## Table of effective hole mass and minimum direct gap for crystals that contain germanium

Calculated here with HSE06 in VASP: effective hole mass and minimum direct gap of 10 crystals that contain germanium, one row per crystal.

```
crystal     structure  hole mass (mₑ)  minimum direct gap (eV)
Ge3PbTe4          R3m            0.25                      1.1
MgBe3Ge4P8         C2            0.32                      1.9
Al2GeSe         I-42d            0.51                      2.0
GeSe2        P4_12_12            0.76                      2.5
MgGeN2           R-3m            0.94                      1.9
GeS2           P3_121            1.21                      3.2
In2Ge2O7         C2/m            1.40                      3.9
Ge2Bi2O7        Fd-3m            2.57                      4.5
Hf2SiGeO8       I-4m2            2.66                      7.0
SiGeO4           P2_1            3.49                      5.9
```

Of all entries, Hf2SiGeO8 comes out with the largest minimum direct gap (7.0 eV) and Ge3PbTe4 with the smallest minimum direct gap (1.1 eV). Sorting by minimum direct gap roughly sorts by effective hole mass as well, with a larger minimum direct gap usually meaning a larger effective hole mass. Not every pair follows the tendency. The minimum direct gap of Al2GeSe is larger than that of MgGeN2 (2.0 eV versus 1.9 eV), while its effective hole mass of 0.51 mₑ is smaller than the 0.94 mₑ of MgGeN2. Averaged over the 4 crystals that contain oxygen, the minimum direct gap is 5.3 eV. The remaining crystals average 2.1 eV.